Using PBEsol in VASP 6.6.1, we calculated the bulk modulus and linear thermal expansion coefficient at 300 K of 9 crystals that contain lithium, and the results are collected in the table below. The figure for mean atomic mass is no product of the calculations: the formula fixes it.

| crystal | structure | mean atomic mass (u) | bulk modulus (GPa) | linear thermal expansion at 300 K (×10⁻⁶/K) |
|---|---|---|---|---|
| Li4Al4Si3Ge | P-43m | 24.38 | 64.4 | 11.9 |
| LiCu | P4/mmm | 35.24 | 61.4 | 23.4 |
| Li2CuSb | F-43m | 49.80 | 58.9 | 23.5 |
| LiGaGe | half-Heusler | 49.76 | 55.2 | 17.1 |
| LiInGe | half-Heusler | 64.80 | 48.4 | 16.9 |
| LiTlGe | half-Heusler | 94.65 | 40.7 | 20.4 |
| Li3Au | Fm-3m | 54.45 | 37.5 | 34.0 |
| LiMg7 | P-6m2 | 22.13 | 35.0 | 23.8 |
| NaLiSe | half-Heusler | 36.30 | 29.3 | 28.1 |

On the whole, crystals with a larger linear thermal expansion coefficient at 300 K have a lower bulk modulus, though the rule is not strict. The comparison of LiCu with LiInGe goes against the trend. With 23.4 ×10⁻⁶/K to 16.9 ×10⁻⁶/K, LiCu has the larger linear thermal expansion coefficient at 300 K, but with 61.4 GPa to 48.4 GPa, its bulk modulus is the higher of the two. For linear thermal expansion coefficient at 300 K, Li3Au sits at the upper end of the table with 34.0 ×10⁻⁶/K and Li4Al4Si3Ge at the lower end with 11.9 ×10⁻⁶/K.